For each of 10 crystals of space group Pm-3m, the workflow calculated the volume per atom and elastic constant C44 with SevenNet-l3i5, using SevenNet 0.13.0. The results are collected in the following table.

| crystal | volume per atom (Å³) | C44 (GPa) |
|---|---|---|
| Te5S3 | 26.986 | 5 |
| Ti3CoSi8 | 16.441 | 6 |
| CeIr3B | 15.717 | 21 |
| Ca3AuN | 22.735 | 24 |
| Mg3ZnSe4 | 20.555 | 36 |
| W3SnC | 15.292 | 41 |
| Ta3AlC | 15.478 | 43 |
| Zr3InN4 | 12.560 | 76 |
| ZrHf3N4 | 11.811 | 93 |
| LaHo3N4 | 15.621 | 99 |

In general, a larger volume per atom goes along with a lower elastic constant C44 in these crystals, with some exceptions. A counterexample appears with Ca3AuN and Ti3CoSi8: with 22.735 Å³ against 16.441 Å³, Ca3AuN has the larger volume per atom, and still its elastic constant C44 is higher, at 24 GPa compared with 6 GPa. Likewise, Mg3ZnSe4 has a larger volume per atom than CeIr3B (20.555 Å³ against 15.717 Å³), and still the elastic constant C44 of Mg3ZnSe4 is higher, with 36 GPa compared with 21 GPa. The highest elastic constant C44 in this set belongs to LaHo3N4 (99 GPa), and the lowest elastic constant C44 belongs to Te5S3 (5 GPa).